# Calculated density of states near the Fermi level and maximum atomic spin moment of point defects in crystals that contain manganese

Given: the density of states near the Fermi level and maximum atomic spin moment of 10 point defects in crystals that contain manganese, as calculated with PBEsol in SIESTA 5.4.2. A separate method, PBE, was used to relax the structures first.

| crystal | crystal structure | defect | DOS within 0.4 eV of the Fermi level (states/eV per atom) | max. spin moment of an atom (μB) |
|---|---|---|---|---|
| MnBe4Ru | P6_3mc | Be-on-Ru antisite, cell of 36 atoms | 0.414 | 2.532 |
| Mn2BiSb | P-6m2 | 25% Pb | 0.561 | 3.595 |
| Mg2Mn2N | Cmmm | Cu-doped, cell of 30 atoms | 0.618 | 3.842 |
| Li2MnNiO4 | I-4m2 | Ni-on-Mn antisite, cell of 32 atoms | 0.292 | 3.247 |
| MnB2 | P6/mmm | Mn vacancy, cell of 23 atoms | 0.314 | 2.402 |
| MnTe | NiAs type | Zn-doped, −3% biaxial strain in the (0001) plane, cell of 36 atoms | 0.210 | 4.088 |
| CsMn2P2 | I4/mmm | 10% Cu | 0.698 | 2.256 |
| Mn3Co3Pt2 | P4mm | 12.5% Au | 1.043 | 3.646 |
| MnCoSb | half-Heusler | Ag-doped, cell of 24 atoms | 0.607 | 3.608 |
| CaMnSi | P4/nmm | Si-on-Mn antisite, cell of 24 atoms | 0.692 | 2.351 |

No clear link between density of states near the Fermi level and maximum atomic spin moment appears in these data. Of these, Zn-doped MnTe has the largest maximum atomic spin moment (4.088 μB) and CsMn2P2 with 10% Cu the smallest maximum atomic spin moment (2.256 μB).